Calculated density and volume per atom of crystals that contain aluminium

Using LDA in the unnamed plane-wave code, the density and volume per atom were calculated for 9 crystals that contain aluminium, and these values make up the table below. The mean atomic mass is included for comparison, and it is obtained from the chemical formula rather than from the calculations.

| crystal | structure | mean atomic mass (u) | density (g/cm³) | volume per atom (Å³) |
|---|---|---|---|---|
| Al3InSb4 | Cm | 85 | 4.8 | 29.63 |
| Al2Pt | antifluorite | 83 | 8.2 | 16.71 |
| AlCu3 | Cu3Au type | 54 | 7.8 | 11.56 |
| AlAs | zinc blende | 51 | 3.8 | 22.29 |
| Cs2NaAlF6 | R-3m | 43 | 4.7 | 15.12 |
| TiAl3 | Pmm2 | 32 | 3.5 | 15.46 |
| ScAl3 | Cu3Au type | 31 | 3.2 | 16.40 |
| ScAl3N4 | P6_3mc | 23 | 3.4 | 11.02 |
| MgAl2C2 | P-3m1 | 20 | 3.1 | 11.07 |

Crystals with a higher density tend to have a higher mean atomic mass as well, although this is a general tendency and not a strict rule. One exception can be seen when comparing Al2Pt with Al3InSb4. Although Al2Pt has the higher density (8.2 g/cm³ against 4.8 g/cm³), its mean atomic mass of 83 u is lower than that of Al3InSb4, which is 85 u.

It may seem surprising that Al3InSb4 is less dense than Al2Pt even though its atoms are heavier. The explanation is that each atom of Al3InSb4 occupies 29.63 Å³, against 16.71 Å³ for Al2Pt, and since density is mean atomic mass over volume per atom, the extra space more than makes up for the heavier atoms. At 8.2 g/cm³, the density of Al2Pt is the highest in the table, whereas MgAl2C2 has the lowest density, with 3.1 g/cm³.